### Table of density and mean nearest-neighbour distance for crystals of space group Pmmn

The table below covers 18 crystals of space group Pmmn. Its columns give the density and mean nearest-neighbour distance. None of these values was measured. They come from PET-OMat-S calculations in UPET. No calculation is behind the mean atomic mass. You can read it off the formula.

```
crystal   density (g/cm³)  mean nearest-neighbour distance (Å)  mean atomic mass (u)
InAu3                15.5                                 2.95                176.43
AgPt                 15.2                                 2.80                151.48
AlAg3                 8.5                                 2.86                 87.65
Ag3Sn                 9.4                                 2.98                110.58
SrCa                  2.2                                 3.99                 63.85
CuRh                 10.5                                 2.63                 83.23
TiTaSiGe              8.6                                 2.58                 82.38
ReB2                 12.5                                 1.95                 69.28
Au3Sb                14.6                                 2.90                178.17
CuPt                 15.4                                 2.60                129.31
CoNiSi4               4.9                                 2.31                 38.33
Sr2CdWO6              6.4                                 2.11                 56.75
HfTiO4                7.5                                 1.98                 48.39
Pb2SeS                7.6                                 3.02                131.36
PdSi                  7.7                                 2.48                 67.25
ZrTiN2                6.4                                 2.19                 41.78
MnCo                  9.2                                 2.43                 56.94
Au3Bi                15.5                                 2.91                199.97
```

The mean nearest-neighbour distance spans a range from 1.95 Å for ReB2 to 3.99 Å for SrCa. In most cases a larger mean nearest-neighbour distance goes with a higher mean atomic mass.

Take SrCa and AgPt. The mean nearest-neighbour distance of SrCa is larger, 3.99 Å against 2.80 Å. But its mean atomic mass is lower, 63.85 u against 151.48 u. A similar mean nearest-neighbour distance does not mean a similar mean atomic mass. InAu3 and Ag3Sn show this: 2.95 Å and 2.98 Å for the mean nearest-neighbour distance, but 176.43 u and 110.58 u for the mean atomic mass.